# Point defects in crystals that contain copper: distance to the site's neighbours and change in volume per atom

Calculations with MACE-MPA-0 in MACE 0.3.16 gave the distance to the site's neighbours and change in volume per atom of 12 point defects in crystals that contain copper shown in the table.

```
crystal    crystal structure                                          defect  mean distance to neighbours (Å)  change in volume (%)
Cu2SeO                 P-4m2                                           25% F                             2.13                  1.68
Cu4I3Cl                P-42m  16.7% S, −1% biaxial strain in the (001) plane                             2.22                 -3.47
MnCu2SnS4              I-42m                                        12.5% Pd                             2.42                  0.71
SrCu2As2               P-3m1                                         8.33% S                             2.51                 -0.64
Co3Cu3Pt2              P-4m2                                        12.5% Ag                             2.63                  0.42
CuSn               NiAs type                      Ga-doped, cell of 32 atoms                             2.66                 -1.05
Cu3Ag                   C2/m                                        5.56% Pd                             2.70                  1.13
ZrCuSiAs              P4/nmm                                        12.5% Hf                             2.77                 -0.19
Ti2Cu                 I4/mmm                                        11.1% Ni                             2.77                 -0.52
CuBiTeO               P4/nmm                      Zn-doped, cell of 32 atoms                             2.83                  1.12
Cu2AuSn                 Amm2                                        6.25% Li                             2.83                  0.06
CuAg2Sn                 Pmm2                                        12.5% As                             2.90                 -0.85
```

There is no evident relation between distance to the site's neighbours and change in volume per atom among these crystals. The largest value of change in volume per atom belongs to Cu2SeO with 25% F (1.68 %), the smallest to Cu4I3Cl with 16.7% S (-3.47 %).